### Table of electronic permittivity, birefringence and volume per atom for crystals that contain zinc

This table covers electronic permittivity, birefringence and volume per atom for 16 crystals that contain zinc. The numbers come from calculations. They were run in VASP with PBEsol.

| crystal | electronic relative permittivity | birefringence, extraordinary less ordinary index | volume per atom (Å³) |
|---|---|---|---|
| ZnCdC2N4 (R-3m) | 4.77 | 0.7983 | 11.8 |
| MgZnO2 (I4_1/amd) | 4.19 | -0.0520 | 9.5 |
| ZnO2 (Pa-3) | 4.23 | 0.0000 | 9.7 |
| MgZnAl4Se8 (F-43m) | 7.60 | 0.0000 | 21.5 |
| MgZnO2 (P4mm) | 4.20 | -0.0323 | 9.6 |
| Mg5ZnO6 (P31m) | 3.21 | 0.0267 | 11.9 |
| MgZnFeH6 (F-43m) | 6.96 | 0.0000 | 6.8 |
| Ba2ZnMoO6 (Fm-3m) | 5.40 | 0.0000 | 13.2 |
| Hf2ZnGeO6 (R3) | 5.69 | -0.0617 | 12.0 |
| ZnCdC2N4 (P-3m1) | 4.76 | 0.7977 | 11.8 |
| Zn4Se3S (P-43m) | 7.11 | 0.0000 | 21.6 |
| ZnHF (half-Heusler) | 5.49 | 0.0000 | 9.7 |
| Mg2ZnS3 (I-4m2) | 4.70 | -0.0338 | 21.4 |
| ZnAlGaS4 (I-4) | 5.77 | 0.0253 | 20.4 |
| SrZnF4 (P4/mmm) | 2.59 | 0.0062 | 13.1 |
| CsZnCl3 (cubic perovskite) | 4.00 | 0.0000 | 24.4 |

Sort the crystals by volume per atom. The electronic permittivity then shows no clear order. Ba2ZnMoO6 and SrZnF4 are close in volume per atom, with 13.2 Å³ and 13.1 Å³. They differ clearly in electronic permittivity. The values are 5.40 and 2.59. Among these crystals, MgZnAl4Se8 has the highest electronic permittivity. SrZnF4 has the lowest one.